Volume per atom, bulk modulus and Young's modulus for a set of crystals that contain zinc

Listed are 10 crystals that contain zinc together with their volume per atom, bulk modulus and Young's modulus. The values were calculated in MACE with MACE-MPA-0.

| crystal | structure | volume per atom (Å³) | bulk modulus (GPa) | Young's modulus (GPa) |
|---|---|---|---|---|
| ZnS | NiAs type | 16.6 | 93 | 46.8 |
| MnZnO2 | I4_1/amd | 11.0 | 170 | 156.2 |
| CaZnCd2O4 | Cm | 15.9 | 88 | 55.9 |
| MgZnO2 | Pmc2_1 | 12.2 | 125 | 116.5 |
| CaZn5O6 | Cm | 13.2 | 112 | 79.7 |
| Zn4Si2GeSnO12 | R3 | 10.3 | 155 | 83.6 |
| MgZn4S5 | Imm2 | 20.8 | 68 | 72.8 |
| TiTaZnSi | Fmmm | 15.2 | 170 | 137.7 |
| Mg6ZnCdO8 | Cm | 12.7 | 111 | 108.8 |
| Zn2HgS3 | P6_3mc | 22.3 | 60 | 61.3 |

The Young's modulus ranges from 46.8 GPa for ZnS to 156.2 GPa for MnZnO2. The Young's modulus and the bulk modulus tend to increase together: where the Young's modulus is higher, the bulk modulus is mostly higher too. The tendency does not hold for MgZn4S5 and ZnS. With a Young's modulus of 72.8 GPa, MgZn4S5 exceeds ZnS (46.8 GPa) in this respect, but its bulk modulus of 68 GPa is lower than that of ZnS, which is 93 GPa. A mean Young's modulus of 60.3 GPa is found for the 3 entries that contain sulfur, compared with 105.5 GPa for the rest of the table.